Calculated lattice parameter a and Fermi velocity of crystals with the half-Heusler structure that contain antimony

For 7 crystals with the half-Heusler structure that contain antimony, the lattice parameter a and Fermi velocity were calculated with LDA, using SIESTA. The results are gathered in the table below.

| crystal | a (Å) | mean Fermi velocity (×10⁵ m/s) |
|---|---|---|
| CdAgSb | 6.4681 | 9.52 |
| CdAuSb | 6.4865 | 9.49 |
| CdCuSb | 6.1903 | 8.96 |
| MgPtSb | 6.2676 | 8.09 |
| MnPtSb | 6.1134 | 8.08 |
| MnNiSb | 5.7650 | 7.73 |
| NbCoSb | 5.8822 | 2.23 |

- Of all the crystals listed, CdAuSb has the largest lattice parameter a, at 6.4865 Å. The smallest lattice parameter a belongs to MnNiSb, at 5.7650 Å.
- If we compare the lattice parameter a with the Fermi velocity, we see a general tendency for a larger lattice parameter a to come with a higher Fermi velocity.
- The tendency is not without exceptions. Compare CdAuSb with CdAgSb: the lattice parameter a of CdAuSb, 6.4865 Å, is larger than the 6.4681 Å of CdAgSb, and yet the Fermi velocity of CdAuSb, 9.49 ×10⁵ m/s, is lower than that of CdAgSb, 9.52 ×10⁵ m/s.
- The series CdCuSb 6.1903 Å, CdAgSb 6.4681 Å, CdAuSb 6.4865 Å differs in a single element, taken further down the same group each time. Along it the lattice parameter a grows at every step.
- If we take the 3 crystals that contain cadmium, their mean lattice parameter a is 6.3816 Å. For the remaining crystals it is 6.0070 Å.